**Crystals of space group Pmm2 that contain rhodium: formation energy, maximum zone-centre phonon frequency without LO shift and lattice parameter a**

Here you will find 12 crystals of space group Pmm2 that contain rhodium, each with its formation energy, maximum zone-centre phonon frequency without LO shift and lattice parameter a. None of these values are measured. They come from MACE-MPA-0 calculations run in MACE.

```json
[
  {"crystal": "Al4Ni2RhIr", "formation energy (eV/atom)": -0.83, "max. phonon at Γ, no LO shift (cm⁻¹)": 343, "a (Å)": 2.9668},
  {"crystal": "Al6Co2NiCuRh2", "formation energy (eV/atom)": -0.70, "max. phonon at Γ, no LO shift (cm⁻¹)": 344, "a (Å)": 2.9357},
  {"crystal": "Ti2Al3Rh", "formation energy (eV/atom)": -0.56, "max. phonon at Γ, no LO shift (cm⁻¹)": 338, "a (Å)": 3.9207},
  {"crystal": "AlCuRh2", "formation energy (eV/atom)": -0.42, "max. phonon at Γ, no LO shift (cm⁻¹)": 293, "a (Å)": 2.8025},
  {"crystal": "AlNiCuRh", "formation energy (eV/atom)": -0.27, "max. phonon at Γ, no LO shift (cm⁻¹)": 294, "a (Å)": 2.7290},
  {"crystal": "Rh5Re3", "formation energy (eV/atom)": -0.10, "max. phonon at Γ, no LO shift (cm⁻¹)": 218, "a (Å)": 2.7404},
  {"crystal": "FeNi2Rh", "formation energy (eV/atom)": -0.06, "max. phonon at Γ, no LO shift (cm⁻¹)": 245, "a (Å)": 3.6178},
  {"crystal": "Co11Rh", "formation energy (eV/atom)": 0.02, "max. phonon at Γ, no LO shift (cm⁻¹)": 279, "a (Å)": 2.5423},
  {"crystal": "Co6NiRh", "formation energy (eV/atom)": 0.02, "max. phonon at Γ, no LO shift (cm⁻¹)": 281, "a (Å)": 2.5611},
  {"crystal": "Co5Rh", "formation energy (eV/atom)": 0.03, "max. phonon at Γ, no LO shift (cm⁻¹)": 269, "a (Å)": 2.5753},
  {"crystal": "Co3Rh", "formation energy (eV/atom)": 0.03, "max. phonon at Γ, no LO shift (cm⁻¹)": 252, "a (Å)": 2.6007},
  {"crystal": "Co2NiRh", "formation energy (eV/atom)": 0.04, "max. phonon at Γ, no LO shift (cm⁻¹)": 252, "a (Å)": 2.5918}
]
```

The maximum zone-centre phonon frequency without LO shift and the formation energy mostly move in opposite directions: a higher maximum zone-centre phonon frequency without LO shift usually comes with a lower formation energy. Co5Rh and Rh5Re3 are an example where the tendency fails: the maximum zone-centre phonon frequency without LO shift of Co5Rh is higher (269 cm⁻¹ against 218 cm⁻¹), and still its formation energy, 0.03 eV/atom, is higher than the -0.10 eV/atom found for Rh5Re3. The highest maximum zone-centre phonon frequency without LO shift here is that of Al6Co2NiCuRh2, 344 cm⁻¹, and the lowest is that of Rh5Re3, 218 cm⁻¹.